## Calculated formation energies for crystals that contain gallium

The values of formation energies shown here for 14 crystals that contain gallium were obtained from calculations with r2SCAN, run in the unnamed plane-wave code. The mean atomic mass in the table comes from the formula of each crystal rather than from the calculations.

```
crystal        structure  formation energy (eV/atom)  mean atomic mass (u)
Ga4Ag               Ccce                        0.09                  77.4
Ga3In5Sb8          I-4m2                       -0.21                 109.8
Ga7Sb6As             R3m                       -0.25                  92.4
GaInSbAs          P222_1                       -0.28                  95.3
AlGa2InSb2As2         Pm                       -0.31                  84.3
GaInTe2           I4/mcm                       -0.36                 109.9
Sc2Ga8Cu          P4/mmm                       -0.39                  64.7
GaSe           rock salt                       -0.39                  74.3
Hf3Ga2            P4/mbm                       -0.52                 135.0
Al2GaIn3N6          P31m                       -0.59                  46.0
Ga2O3               Pbcn                       -2.01                  37.5
ScGa3O6              R-3                       -2.48                  35.0
YGaO3                R-3                       -2.79                  41.3
LaScAlGaO6            R3                       -3.20                  37.7
```

As a rule, though not without exceptions, the formation energy is higher for crystals whose mean atomic mass is higher. The comparison of Hf3Ga2 with Ga4Ag runs against the tendency: the mean atomic mass of Hf3Ga2 is higher (135.0 u against 77.4 u), whereas its formation energy is lower (-0.52 eV/atom against 0.09 eV/atom). Among these crystals, Ga4Ag has the highest formation energy, 0.09 eV/atom, and LaScAlGaO6 has the lowest, -3.20 eV/atom.